## Films with (110) faces: work function and density of states near the Fermi level

The calculations used PBE in GPAW 26.7.0 and cover 6 films with (110) faces. For each, the table gives the work function and density of states near the Fermi level.

```
crystal        crystal structure                    film  work function (eV)  DOS within 0.2 eV of the Fermi level (states/eV per atom)
FeNi(110)                      –  8 Å, Ni at the surface                4.72                                                      0.971
TiAlAgRu(110)              F-43m                   8.9 Å                4.44                                                      0.841
TiN(110)                       –  8 Å, Ti at the surface                3.04                                                      0.511
Al2CoPt(110)              P4/mmm                   6.4 Å                4.85                                                      0.478
Hf2CN(110)                P4/mmm                   6.9 Å                2.85                                                      0.239
CoNiW2(110)                 Pmmm                   8.7 Å                5.08                                                      1.072
```

A larger work function generally goes with a higher density of states near the Fermi level, although not in every case. Al2CoPt(110) and TiAlAgRu(110) run against this tendency. Al2CoPt(110) has the larger work function of the two (4.85 eV against 4.44 eV), yet its density of states near the Fermi level is lower (0.478 states/eV per atom against 0.841 states/eV per atom). CoNiW2(110) shows the largest work function, 5.08 eV. At the other end, Hf2CN(110) has the smallest work function, 2.85 eV.